# Densities of crystals that contain cadmium

For 19 crystals that contain cadmium, the densities given below were calculated with PBE using VASP. The column for mean atomic mass reflects the formula alone, not the calculations.

| crystal | density (g/cm³) | mean atomic mass (u) |
|---|---|---|
| Be2CdS2 (I4/mmm) | 2.93 | 39 |
| Mg4CdS3 (Pm-3m) | 3.18 | 38 |
| KCd2P2 (P-6m2) | 3.92 | 65 |
| CdSeS3 (cubic perovskite) | 4.25 | 58 |
| Sr3CdF2 (P6/mmm) | 4.49 | 69 |
| MgCd2SO2 (P4mm) | 4.52 | 52 |
| Cd2Se3 (P-6m2) | 5.12 | 92 |
| MgCd5Te6 (P3m1) | 5.19 | 113 |
| Cd2Se3 (Pn-3m) | 5.45 | 92 |
| CdSb2O4 (P1) | 5.88 | 60 |
| MgCd2Te3 (R-3m) | 5.88 | 105 |
| Cd2TeO (P6/mmm) | 6.25 | 92 |
| BaCd3Se4 (Im-3m) | 6.36 | 99 |
| Zn2CdSe3 (P-3m1) | 6.37 | 80 |
| BaCd3Sn2 (P6/mmm) | 6.60 | 119 |
| Cd3N2 (I4/mmm) | 6.71 | 73 |
| Cd7W (Fm-3m) | 9.71 | 121 |
| CdAu (P4_2/ncm) | 11.02 | 155 |
| Ta3Cd (P6_3/mmc) | 14.47 | 164 |

- The mean atomic mass broadly follows the density: crystals whose density is higher mostly have a higher mean atomic mass.
- Although the density of Cd3N2 is higher than that of MgCd5Te6 (6.71 g/cm³ against 5.19 g/cm³), its mean atomic mass is lower (73 u against 113 u).
- In MgCd5Te6 the volume per atom is 36.0 Å³, against 18.1 Å³ in Cd3N2. This difference makes MgCd5Te6 less dense than Cd3N2, even though its atoms are heavier.
- The tendency likewise fails for CdSb2O4 and Cd2Se3 (P-6m2), since CdSb2O4 combines the higher density, 5.88 g/cm³ against 5.12 g/cm³, with a lower mean atomic mass, 60 u against 92 u.
- The lower density of Cd2Se3 (P-6m2) compared with CdSb2O4 comes from its larger volume per atom, 30.0 Å³ against 16.9 Å³, which outweighs the greater mass of its atoms.
- For the 4 crystals that contain sulfur, the mean density is 3.72 g/cm³, against 6.89 g/cm³ for the others.
- The density ranges from 2.93 g/cm³ for Be2CdS2 to 14.47 g/cm³ for Ta3Cd.